### Calculated mean nearest-neighbour distance and density for crystals that contain sulfur

For 12 crystals that contain sulfur, we calculated the mean nearest-neighbour distance and density with PBE in VASP 6.6.1, and the results are collected below. No calculation is needed for the mean atomic mass, which is fixed by the chemical formula.

| crystal | structure | mean nearest-neighbour distance (Å) | density (g/cm³) | mean atomic mass (u) |
|---|---|---|---|---|
| Sr2AlIn3S8 | Pm | 2.490 | 3.639 | 57.4 |
| Mg2Cd3Te4S | Cm | 2.718 | 4.675 | 92.8 |
| VIn2CS | P-6m2 | 2.453 | 5.524 | 64.9 |
| MgAlGaS4 | R3m | 2.355 | 2.828 | 35.6 |
| HgPbS2 | R-3m | 2.860 | 8.088 | 118.0 |
| CaCdSn6S8 | P-42m | 2.733 | 3.511 | 70.1 |
| Rb2S | antifluorite | 3.393 | 2.803 | 67.7 |
| Zr3Te2S | R32 | 2.816 | 6.980 | 93.5 |
| Cd3Hg3Se2S4 | P3m1 | 2.601 | 6.101 | 102.1 |
| Mg3S2 | R32 | 2.559 | 2.148 | 27.4 |
| Mg5Zn3S8 | R3m | 2.588 | 3.390 | 35.9 |
| SiSnS4 | P2 | 2.227 | 2.952 | 45.8 |

Crystals with a higher mean atomic mass mostly show a larger mean nearest-neighbour distance as well, with some exceptions. Comparing Cd3Hg3Se2S4 and Rb2S shows an exception. The mean atomic mass is higher for Cd3Hg3Se2S4 (102.1 u) than for Rb2S (67.7 u). The mean nearest-neighbour distance, however, is smaller for Cd3Hg3Se2S4 (2.601 Å) than for Rb2S (3.393 Å). VIn2CS and Mg5Zn3S8 go against the tendency as well. With 64.9 u, VIn2CS has the higher mean atomic mass (the figure for Mg5Zn3S8 is 35.9 u), but at 2.453 Å its mean nearest-neighbour distance is smaller than that of Mg5Zn3S8, 2.588 Å. The mean nearest-neighbour distance ranges from 2.227 Å for SiSnS4 up to 3.393 Å for Rb2S. It should be kept in mind that this sort of calculation does not establish whether the crystals can be made, and some are purely hypothetical.